### Mean nearest-neighbour distance and shear modulus of crystals that contain tantalum

Using SevenNet with SevenNet-l3i5, the mean nearest-neighbour distance and shear modulus were calculated for 8 crystals that contain tantalum, and the results are collected in the table below.

\begin{tabular}{lrr}
\hline
crystal & mean nearest-neighbour distance (Å) & shear modulus (GPa) \\
\hline
TaNbN2 (P-3m1) & 2.245 & 172 \\
TaNb2CN2 (P-6m2) & 2.250 & 152 \\
TaNb2P2C (Cm) & 2.350 & 96 \\
TaNbAsP (Imm2) & 2.569 & 91 \\
Li2TaNbGe2O10 (P2\_1/m) & 1.821 & 45 \\
Ta6AuPd (Pm-3) & 2.684 & 37 \\
Ti4TaAlGa4 (C2/m) & 2.790 & 30 \\
Ta3AgO8 (Pmmn) & 1.926 & 19 \\
\hline
\end{tabular}

The largest mean nearest-neighbour distance is found for Ti4TaAlGa4 and the smallest for Li2TaNbGe2O10, with values of 2.790 Å and 1.821 Å. For this set of crystals, the mean nearest-neighbour distance does not follow the shear modulus in any obvious way.